Listed are 6 elemental crystals and their maximum zone-centre phonon frequency without LO shift, mean nearest-neighbour distance, density and effective hole mass. The calculations used PBEsol and were carried out in Quantum ESPRESSO 7.5.

```
crystal,"max. phonon at Γ, no LO shift (cm⁻¹)",mean nearest-neighbour distance (Å),density (g/cm³),hole mass (mₑ)
C (P6_3/mmc),1311.9,1.5345,3.546,0.48
Si (diamond),509.3,2.3522,2.328,0.22
Se (P3_121),201.2,2.4393,5.465,0.21
S (P3_121),472.2,2.0739,2.150,0.86
B (R-3m),1180.1,1.7208,2.508,0.28
C (diamond),1307.3,1.5404,3.544,0.34
```

The effective hole mass mostly runs against the mean nearest-neighbour distance. A larger mean nearest-neighbour distance usually comes with a smaller effective hole mass. Not every crystal fits. S has the larger mean nearest-neighbour distance (2.0739 Å, against 1.5404 Å for C (diamond)) but the larger effective hole mass (0.86 mₑ, against 0.34 mₑ). At one end of the effective hole mass column stands S with 0.86 mₑ. At the other end stands Se with 0.21 mₑ.